## Table of density of states near the Fermi level and defect formation energy for point defects in crystals that contain tantalum

Below are 10 point defects in crystals that contain tantalum with their density of states near the Fermi level and defect formation energy, each calculated with r2SCAN using the unnamed plane-wave code.

```json
[
  {"crystal": "TaWSi4", "crystal structure": "Cmmm", "defect": "Ta-on-W antisite, cell of 36 atoms", "DOS within 0.4 eV of the Fermi level (states/eV per atom)": 0.23, "defect formation energy (eV)": -0.27},
  {"crystal": "TaNb4Mo5", "crystal structure": "P4/mmm", "defect": "Ta-on-Mo antisite (site 3 of 3), cell of 40 atoms", "DOS within 0.4 eV of the Fermi level (states/eV per atom)": 0.74, "defect formation energy (eV)": 0.28},
  {"crystal": "Ta3B4", "crystal structure": "Immm", "defect": "B vacancy (3-fold site), cell of 34 atoms", "DOS within 0.4 eV of the Fermi level (states/eV per atom)": 0.22, "defect formation energy (eV)": 0.83},
  {"crystal": "Ta2W3Si5Ge5", "crystal structure": "Cm", "defect": "Si vacancy (next to 3 Ge, 2 Si, 1 Ta and 4 W), cell of 44 atoms", "DOS within 0.4 eV of the Fermi level (states/eV per atom)": 0.25, "defect formation energy (eV)": 2.14},
  {"crystal": "Ta3WMo2", "crystal structure": "Amm2", "defect": "Ta vacancy (next to 4 Mo, 8 Ta and 2 W), cell of 23 atoms", "DOS within 0.4 eV of the Fermi level (states/eV per atom)": 0.74, "defect formation energy (eV)": 3.63},
  {"crystal": "TaSi4C5", "crystal structure": "R3m", "defect": "Si-on-C antisite (site 5 of 5), cell of 40 atoms", "DOS within 0.4 eV of the Fermi level (states/eV per atom)": 0.21, "defect formation energy (eV)": 3.87},
  {"crystal": "Ba2NaTa3O9", "crystal structure": "P-3m1", "defect": "B interstitial, cell of 31 atoms", "DOS within 0.4 eV of the Fermi level (states/eV per atom)": 0.18, "defect formation energy (eV)": 3.88},
  {"crystal": "Zr2TaGe2", "crystal structure": "P4/mbm", "defect": "Zr vacancy, cell of 39 atoms", "DOS within 0.4 eV of the Fermi level (states/eV per atom)": 0.50, "defect formation energy (eV)": 4.15},
  {"crystal": "TaNbP2", "crystal structure": "Imm2", "defect": "Nb vacancy, cell of 31 atoms", "DOS within 0.4 eV of the Fermi level (states/eV per atom)": 0.41, "defect formation energy (eV)": 4.95},
  {"crystal": "BaSrTa2O6", "crystal structure": "P4/mmm", "defect": "O vacancy (site 3 of 3), cell of 29 atoms", "DOS within 0.4 eV of the Fermi level (states/eV per atom)": 0.24, "defect formation energy (eV)": 6.74}
]
```

Knowing the defect formation energy of a crystal here says little about its density of states near the Fermi level.

All defects carry no charge. Their energies assume that atoms are exchanged with the pure elements.